The values in the table were not taken from experiment but calculated with PBEsol+D3 in GPAW 26.7.0: they gave the ionisation energy, electron affinity and band gap of 9 single layers. All crystal structures had been relaxed beforehand with r2SCAN.

| crystal | ionisation energy (eV) | electron affinity (eV) | band gap (eV) |
|---|---|---|---|
| Sb2Te3 | 4.895 | 4.250 | 0.6 |
| As2Te3 | 4.752 | 4.289 | 0.5 |
| BiSbTe3 | 5.034 | 4.311 | 0.7 |
| Bi2Te3 | 5.305 | 4.322 | 1.0 |
| Ga2Te3 | 4.663 | 4.484 | 0.2 |
| BiSbSe3 | 5.514 | 4.908 | 0.6 |
| GeSnSe4 | 5.699 | 5.386 | 0.3 |
| GeSnS4 | 6.485 | 5.443 | 1.0 |
| GeSnO4 | 8.394 | 5.457 | 2.9 |

Reading down the column, we found the largest electron affinity for GeSnO4 (5.457 eV) and the smallest electron affinity for Sb2Te3 (4.250 eV). When the crystals were compared by electron affinity and by ionisation energy, a larger electron affinity was mostly matched by a higher ionisation energy.

For Ga2Te3 compared with Sb2Te3, the tendency was reversed. The electron affinity was 4.484 eV against 4.250 eV, while the ionisation energy was 4.663 eV against 4.895 eV, so Ga2Te3 had the larger electron affinity and still the lower ionisation energy. For GeSnS4 and GeSnO4, the electron affinity hardly differed (5.443 eV against 5.457 eV), yet the ionisation energy was 6.485 eV for the first and 8.394 eV for the second. Taking only the 3 crystals that contain germanium, we obtained a mean electron affinity of 5.429 eV, compared with 4.427 eV for all others.